The unnamed code was used to compute the transverse speed of sound and bulk modulus of 8 crystals that contain aluminium with r2SCAN. The table collects the results.

```
crystal            transverse speed of sound (km/s)  bulk modulus (GPa)
AlGaRu2 (Heusler)                               3.5               224.9
AlFeCo2 (Heusler)                               4.0               202.9
AlGaIn2O6 (Pm)                                  3.7               202.0
Al3InN4 (P-43m)                                 4.8               190.5
TiAlW2 (P4/mmm)                                 2.8               189.7
ThAl8Cu4 (I4/mmm)                               3.2               114.5
ZnAlGaSiAs4 (I-4)                               3.2                75.5
Al2In2BiAs3 (Pm)                                2.4                57.8
```

- As a rule, the bulk modulus goes up with the transverse speed of sound. It is a tendency, not a law.
- Not every crystal fits. Al3InN4 has a higher transverse speed of sound than AlGaRu2, 4.8 km/s against 3.5 km/s. Yet its bulk modulus is lower, 190.5 GPa against 224.9 GPa.
- AlGaRu2 has the highest bulk modulus in the table, at 224.9 GPa. Al2In2BiAs3 has the lowest, at 57.8 GPa.

Calculations like these cannot tell whether every one of these crystals can actually be made. Some exist only on paper.